### Films with (100) faces that contain oxygen and their ionisation energy and minimum direct gap

What we had here were 18 films with (100) faces that contain oxygen, and for each of them we calculated the ionisation energy and minimum direct gap with LDA, using CP2K. The geometries came from an earlier relaxation with PBEsol.

| crystal | crystal structure | film | ionisation energy (eV) | minimum direct gap (eV) |
|---|---|---|---|---|
| SiGeO4(100) | Cmmm | 6.1 Å | 8.605 | 3.16 |
| GeO2(100) | Pbcn | 4.3 Å | 8.468 | 1.92 |
| SnO2(100) | rutile | 9.5 Å | 8.434 | 1.41 |
| TiO2(100) | P4_2/mnm | 4.6 Å | 8.304 | 3.21 |
| TiGeO4(100) | Cmmm | 12.8 Å | 7.900 | 1.42 |
| CdSO4(100) | Pmn2_1 | 13.0 Å | 7.896 | 3.16 |
| Ga2O3(100) | – | 12 Å, Ga at the surface | 7.474 | 2.09 |
| ZrTiO4(100) | C2/m | 18.2 Å | 7.417 | 3.28 |
| SiGeN2O(100) | P2_1 | 9.6 Å | 7.167 | 3.04 |
| ScGaO3(100) | C2/m | 6.3 Å | 7.020 | 3.56 |
| Zr3S2O4(100) | – | 8 Å, S at the surface | 6.718 | 1.70 |
| MgGeO3(100) | C2/m | 5.3 Å | 6.567 | 1.62 |
| ScInO3(100) | C2/m | 17.2 Å | 6.523 | 2.10 |
| KLaTi2O6(100) | I-42m | 8.2 Å | 6.408 | 2.27 |
| ZrO2(100) | P4_2/nmc | 7.2 Å | 6.304 | 3.40 |
| Na3VO4(100) | I-42m | 7.5 Å | 5.605 | 1.84 |
| InCu3O2(100) | P2 | 4.5 Å | 5.269 | 0.36 |
| Mg4ZnO5(100) | C2/m | 4.3 Å | 4.694 | 0.45 |

ScGaO3(100) stood out with the largest minimum direct gap of the set, 3.56 eV, and InCu3O2(100) with the smallest minimum direct gap, 0.36 eV. Put side by side, ionisation energy and minimum direct gap showed no clear relation for these crystals. SnO2(100) and TiO2(100) had nearly the same ionisation energy, 8.434 eV and 8.304 eV, but clearly different minimum direct gaps, 1.41 eV and 3.21 eV.